The following elastic constant C11, formation energy, mean nearest-neighbour distance and maximum zone-centre phonon frequency without LO shift values were obtained from MACE calculations with MACE-MPA-0. The set comprised 12 crystals of space group F-43m.

```
crystal     C11 (GPa)  formation energy (eV/atom)  mean nearest-neighbour distance (Å)  max. phonon at Γ, no LO shift (cm⁻¹)
GaInAgPt        64.07                      -0.052                                2.876                                   141
Cu2AuSb         74.33                       0.166                                2.813                                   110
V4InAuSe8       76.91                      -0.582                                2.550                                   255
LiAlPtSn        92.55                      -0.518                                2.783                                   308
Ni2AuSn        106.87                       0.042                                2.706                                   161
Ni2PdSn        135.35                      -0.192                                2.649                                   187
TiCO4          152.61                      -2.078                                1.448                                  1015
MnGaFePt       191.26                      -0.303                                2.616                                   221
ErNi4Ag        217.05                      -0.314                                2.592                                   277
BaSrTiNbO6     288.43                      -3.095                                2.186                                   667
TiTaNi4        299.56                      -0.287                                2.520                                   392
AlCo4W         300.54                      -0.067                                2.436                                   334
```

The highest maximum zone-centre phonon frequency without LO shift in the table belonged to TiCO4, at 1015 cm⁻¹, and the lowest to Cu2AuSb, at 110 cm⁻¹. As a rule, where the maximum zone-centre phonon frequency without LO shift was higher, the mean nearest-neighbour distance was smaller.

LiAlPtSn and MnGaFePt went against this trend. LiAlPtSn had the higher maximum zone-centre phonon frequency without LO shift of the two (308 cm⁻¹ against 221 cm⁻¹), yet its mean nearest-neighbour distance was larger: 2.783 Å against 2.616 Å. A mean maximum zone-centre phonon frequency without LO shift of 691 cm⁻¹ was found for the 3 crystals that contain titanium, compared with 222 cm⁻¹ for the remainder.